We start with 12 crystals of space group P2_1. Their Young's modulus and electronic permittivity were calculated with PBEsol in VASP, and the table shows the results.

\begin{tabular}{lrr}
\hline
crystal & Young's modulus (GPa) & electronic relative permittivity \\
\hline
SnSiO4 & 56.5 & 3.141 \\
AlNO4 & 59.8 & 2.735 \\
SiCO4 & 145.6 & 2.890 \\
YAlGaN3 & 175.6 & 5.871 \\
SiGeN2O & 177.6 & 3.709 \\
YNbO4 & 202.5 & 5.684 \\
YTaO4 & 224.4 & 5.315 \\
AlGaInN3 & 230.9 & 6.018 \\
ScTaO4 & 256.6 & 5.623 \\
ZrNbNO3 & 269.3 & 7.389 \\
TiNbNO3 & 285.8 & 9.039 \\
HfNbNO3 & 289.2 & 7.139 \\
\hline
\end{tabular}

As a rule, though not without exceptions, the crystals whose electronic permittivity is higher also have a higher Young's modulus. Look at YAlGaN3 and YTaO4 to see that the rule is not strict: YAlGaN3 has a higher electronic permittivity (5.871 against 5.315), but a lower Young's modulus (175.6 GPa against 224.4 GPa). Averaged over the 4 crystals that contain niobium, the electronic permittivity is 7.313. For the remaining crystals the average is 4.413. The series TiNbNO3 9.039, ZrNbNO3 7.389, HfNbNO3 7.139 shows a group trend: as the element that changes moves down its group, the electronic permittivity drops step by step. At one end of the range is TiNbNO3, whose electronic permittivity is highest in the table at 9.039, and at the other end is AlNO4, whose electronic permittivity is lowest, at 2.735. It should be kept in mind that these calculations cannot show whether each crystal can be made. Some exist only on paper.